### Table: density of states near the Fermi level and elastic constant C11 for crystals that contain silver

Here we collect 14 crystals that contain silver and their density of states near the Fermi level and elastic constant C11. Every value was calculated with LDA, using SIESTA.

```
crystal          structure  DOS within 0.2 eV of the Fermi level (states/eV per atom)  C11 (GPa)
AlAg                  R-3m                                                      0.311     155.55
LiAgGeN2             P-4m2                                                      0.152     215.13
NaAg2          cubic Laves                                                      0.258      97.51
CdAgN                P-6m2                                                      0.077     124.70
SrAgO2              P4/mmm                                                      0.158     323.59
MgAg             CsCl type                                                      0.270     109.14
RbAgF3    cubic perovskite                                                      0.259     143.60
InAgAu3               P3m1                                                      0.317     149.12
InAgO               P4/mmm                                                      0.272     100.42
LiAlAg2            Heusler                                                      0.261     130.24
ZrZnAg2            Heusler                                                      0.335     163.32
BaNiAgP2             I-4m2                                                      0.565     151.11
LiAgPtSn             F-43m                                                      0.305     130.82
Li2AgGe            Heusler                                                      0.274      76.33
```

Of all crystals in the table, SrAgO2 has the highest elastic constant C11 (323.59 GPa) and Li2AgGe the lowest elastic constant C11 (76.33 GPa). For these crystals, knowing the density of states near the Fermi level tells you little about the elastic constant C11.